Computed longitudinal speed of sound, shear modulus and lattice parameter a across crystals with the zinc-blende structure

All 15 crystals with the zinc-blende structure in the table were run with PBE in VASP 6.6.1, and the columns give longitudinal speed of sound, shear modulus and lattice parameter a.

| crystal | longitudinal speed of sound (km/s) | shear modulus (GPa) | a (Å) |
|---|---|---|---|
| AlN | 10.54 | 121 | 4.4011 |
| BeS | 8.77 | 66 | 4.8763 |
| TiC | 7.56 | 39 | 4.7295 |
| NbC | 6.95 | 68 | 4.8369 |
| ZrC | 6.13 | 37 | 5.0921 |
| WC | 4.91 | 29 | 4.7027 |
| MgSe | 4.59 | 16 | 5.9924 |
| TiAs | 4.34 | 5 | 5.7649 |
| ZnSe | 4.27 | 27 | 5.7395 |
| CdS | 4.09 | 17 | 5.9321 |
| GeSn | 3.98 | 29 | 6.2143 |
| GaSb | 3.96 | 29 | 6.2177 |
| HgS | 3.16 | 16 | 6.0021 |
| GaBi | 3.00 | 20 | 6.4523 |
| HgSe | 2.85 | 14 | 6.2700 |

Of all entries, GaBi shows the largest lattice parameter a, 6.4523 Å, and AlN the smallest, 4.4011 Å. Crystals with a larger lattice parameter a mostly have a lower longitudinal speed of sound, though not in every case.

An exception shows up with BeS, whose lattice parameter a of 4.8763 Å is larger than that of WC (4.7027 Å). Its longitudinal speed of sound, 8.77 km/s, is nonetheless higher than the 4.91 km/s of WC. For the 4 entries that contain carbon, the mean lattice parameter a comes to 4.8403 Å. The remaining crystals average 5.8057 Å.